### Crystals of two elements: Drude plasma energy and c-axis product of resistivity and mean free path

For 7 crystals of two elements, the table lists Drude plasma energy and c-axis product of resistivity and mean free path as calculated at the r2SCAN level in the unnamed plane-wave code. Structural relaxation was done separately, with PBEsol, before these runs.

| crystal | Drude plasma energy (eV) | c-axis product of resistivity and mean free path (×10⁻¹⁶ Ω m²) |
|---|---|---|
| NiS (NiAs type) | 4.618 | 7.1 |
| NbCu (I4_1/amd) | 4.969 | 5.1 |
| AgW2 (CdI2 type) | 5.843 | 7.8 |
| NiCu3 (P-6m2) | 6.583 | 11.1 |
| NiAg3 (P-6m2) | 6.894 | 11.2 |
| YC2 (I4/mmm) | 7.107 | 8.0 |
| Al3Ag (P-6m2) | 8.855 | 8.1 |

Where the Drude plasma energy is higher, the c-axis product of resistivity and mean free path tends to be larger too. YC2 and NiCu3 go against this: YC2 has the higher Drude plasma energy of the two (7.107 eV against 6.583 eV), yet its c-axis product of resistivity and mean free path is smaller (8.0 ×10⁻¹⁶ Ω m² against 11.1 ×10⁻¹⁶ Ω m²). There is a further exception in my results. For Al3Ag I obtain a Drude plasma energy of 8.855 eV and a c-axis product of resistivity and mean free path of 8.1 ×10⁻¹⁶ Ω m², whereas for NiAg3 the values are 6.894 eV and 11.2 ×10⁻¹⁶ Ω m². So Al3Ag has the higher Drude plasma energy, yet its c-axis product of resistivity and mean free path is smaller than that of NiAg3.